### Calculated electron affinity and band gap of films with (101) faces that contain oxygen

The following table reports calculated electron affinity and band gap for 14 films with (101) faces that contain oxygen. The calculations were made with r2SCAN, and the unnamed code was used throughout.

| crystal | crystal structure | film | electron affinity (eV) | band gap (eV) |
|---|---|---|---|---|
| ScVO4(101) | I4_1/a | 4.4 Å | 4.03 | 3.6 |
| BeO(101) | P4_2/mnm | 11.6 Å | 1.23 | 6.3 |
| Ba3Lu2O6(101) | I4/mmm | 12.6 Å | 1.08 | 3.1 |
| TiO2(101) | I4_1/amd | 3.5 Å | 4.64 | 3.5 |
| ZrO2(101) | P4_2/nmc | 14.7 Å | 2.88 | 4.2 |
| CO2(101) | P4_12_12 | 9.9 Å | 4.34 | 5.5 |
| LaZnPO(101) | P4/nmm | 10.9 Å | 1.57 | 1.3 |
| CaWO4(101) | I4_1/a | 9.5 Å | 1.55 | 4.8 |
| HfSnO4(101) | I4_1/amd | 9.7 Å | 4.02 | 2.6 |
| CaMoO4(101) | I4_1/a | 9.5 Å | 2.28 | 4.1 |
| LaClO(101) | P4/nmm | 14.2 Å | 1.94 | 4.5 |
| GeO2(101) | P4_12_12 | 8.2 Å | 4.85 | 4.0 |
| SiO2(101) | P4_12_12 | 12.3 Å | 2.29 | 6.4 |
| BiVO4(101) | I4_1/a | 9.3 Å | 3.48 | 3.0 |

The largest band gap in the table belongs to SiO2(101) (6.4 eV). The smallest is that of LaZnPO(101) (1.3 eV). For the crystals listed, knowledge of the electron affinity gives little indication of the band gap. Although the electron affinity of LaZnPO(101) (1.57 eV) is close to that of CaWO4(101) (1.55 eV), their band gaps differ markedly: 1.3 eV against 4.8 eV.